For 11 crystals that contain copper, I calculated the Debye temperature and Young's modulus with PET-OMat-S in UPET, and the results are in the table below.

\begin{tabular}{lrr}
\hline
crystal & elastic Debye temperature (K) & Young's modulus (GPa) \\
\hline
Th2Cu (I4/mcm) & 141.87 & 48.57 \\
In2CuAgSe2S2 (P-4) & 215.17 & 49.13 \\
GaCuSiSe4 (Ama2) & 239.27 & 51.48 \\
NaCuSe (P4/nmm) & 253.54 & 51.55 \\
CdCu3O4 (Pm) & 254.84 & 52.73 \\
CdCuO2 (P-4m2) & 301.45 & 82.49 \\
In3Ni6CuAg2 (P-6m2) & 273.08 & 95.98 \\
CoCuBC (Amm2) & 475.32 & 163.37 \\
Al2Ni3Cu3 (P-4m2) & 424.82 & 165.06 \\
AlCuW2O8 (C2/c) & 476.14 & 194.05 \\
Cr3CuN (Pm-3m) & 529.19 & 230.90 \\
\hline
\end{tabular}

There is a tendency for a higher Young's modulus to come with a higher Debye temperature. In3Ni6CuAg2 and CdCuO2 go the other way. The Young's modulus is 95.98 GPa for In3Ni6CuAg2 and 82.49 GPa for CdCuO2, so higher for In3Ni6CuAg2, but the Debye temperature of In3Ni6CuAg2 is lower, 273.08 K against 301.45 K. Taking the 3 crystals that contain selenium, the mean Young's modulus is 50.72 GPa, against 129.14 GPa for the rest. Of all the crystals here, Cr3CuN has the highest Young's modulus (230.90 GPa) and Th2Cu the lowest (48.57 GPa).